## Values of surface energy and mean nearest-neighbour distance for a set of films with (010) faces that contain palladium

The table lists surface energy and mean nearest-neighbour distance for 17 films with (010) faces that contain palladium. I calculated every value with MACE-MPA-0, running MACE 0.3.16.

\begin{tabular}{lrrrr}
\hline
crystal & crystal structure & film & surface energy (J/m²) & mean nearest-neighbour distance (Å) \\
\hline
In3Ag2Au3Pd4(010) & Imm2 & 6.3 Å & 0.95 & 2.84 \\
AuPdSn8(010) & C222 & 11.7 Å & 0.35 & 2.82 \\
In2Pd(010) & I4/mmm & 3.7 Å & 0.59 & 2.80 \\
Hf3CoPd2Ge3(010) & Amm2 & 5.9 Å & 1.98 & 2.60 \\
MnZnPd4(010) & P2\_1/m & 6.2 Å & 1.43 & 2.59 \\
HfPdSi(010) & Pnma & 3.9 Å & 1.99 & 2.58 \\
ZrHfPdPtSi2(010) & Pmc2\_1 & 22.6 Å & 1.96 & 2.57 \\
Pd2SiGe(010) & Pmc2\_1 & 18.8 Å & 1.37 & 2.47 \\
Co4Pd(010) & Immm & 5.3 Å & 2.27 & 2.45 \\
CoNi2Pd(010) & C2/m & 5.2 Å & 2.02 & 2.42 \\
NiPdGe(010) & Amm2 & 22.2 Å & 1.43 & 2.40 \\
CoNi3Pd2(010) & Amm2 & 3.7 Å & 1.76 & 2.40 \\
NiPdSiGe(010) & Pmn2\_1 & 11.5 Å & 1.23 & 2.38 \\
Ni3Pd2PtSi3(010) & Amm2 & 21.0 Å & 1.66 & 2.36 \\
Ni3PdSiGe(010) & P2\_1/m & 7.5 Å & 1.71 & 2.35 \\
Pd3P(010) & Pnma & 11.1 Å & 1.22 & 2.33 \\
NiPdSi2(010) & P2\_1/m & 5.1 Å & 1.51 & 2.30 \\
\hline
\end{tabular}

For these crystals, the surface energy does not follow the mean nearest-neighbour distance in any obvious way. In3Ag2Au3Pd4(010) has the largest mean nearest-neighbour distance in the table, at 2.84 Å, and NiPdSi2(010) the smallest, at 2.30 Å.